**Longitudinal speed of sound, Debye temperature and formation energy of crystals that contain vanadium**

The calculations cover 9 crystals that contain vanadium. They were run with PET-OMAD-S in UPET. The table collects the resulting longitudinal speed of sound, Debye temperature and formation energy.

| crystal | longitudinal speed of sound (km/s) | elastic Debye temperature (K) | formation energy (eV/atom) |
|---|---|---|---|
| HfVSiGe (Cm) | 4.7 | 296.5 | −0.3400 |
| NbVC (P3m1) | 6.5 | 452.8 | −0.4911 |
| VWC (Pmn2_1) | 6.2 | 505.7 | −0.3576 |
| VMoN2 (R-3m) | 7.4 | 518.0 | −0.7250 |
| YVAl6 (Cmmm) | 6.9 | 527.6 | −0.2404 |
| HfV3Si4 (Pm) | 6.7 | 531.7 | −0.5503 |
| HfVN2 (P-6m2) | 6.5 | 560.3 | −1.4874 |
| Zr2VN3 (P-3m1) | 7.6 | 623.1 | −1.6450 |
| ZrTiV2Si8 (C222) | 7.9 | 658.2 | −0.5706 |

A higher Debye temperature usually means a lower formation energy in this table. The link is a tendency, not an exact one. One exception is YVAl6 against NbVC. YVAl6 has the higher Debye temperature (527.6 K against 452.8 K). Yet its formation energy is higher: −0.2404 eV/atom against −0.4911 eV/atom. Split the table into two groups. The 3 crystals that contain nitrogen average −1.2858 eV/atom in formation energy. The rest average −0.4250 eV/atom.